# Calculated mean nearest-neighbour distance and density of states near the Fermi level of single layers

The table lists the mean nearest-neighbour distance and density of states near the Fermi level of 9 single layers, calculated with r2SCAN in GPAW.

| crystal | mean nearest-neighbour distance (Å) | DOS within 0.2 eV of the Fermi level (states/eV per atom) |
|---|---|---|
| ZnSiS3 | 2.29 | 0.19 |
| Ge | 2.33 | 0.09 |
| Re2Se3S | 2.44 | 0.26 |
| FeCl2 | 2.46 | 0.73 |
| PtTe | 2.59 | 0.54 |
| SiSn2Te4Se2 | 2.70 | 0.21 |
| HfSn2Te4Se2 | 2.80 | 0.26 |
| TaTe2 | 2.80 | 0.88 |
| LaZrBr2 | 2.93 | 1.06 |

There is a tendency for a higher density of states near the Fermi level to go with a larger mean nearest-neighbour distance. FeCl2 and HfSn2Te4Se2 go against this tendency. The density of states near the Fermi level of FeCl2 is higher (0.73 states/eV per atom against 0.26 states/eV per atom), while its mean nearest-neighbour distance is smaller: 2.46 Å against 2.80 Å. The density of states near the Fermi level ranges from 0.09 states/eV per atom for Ge to 1.06 states/eV per atom for LaZrBr2.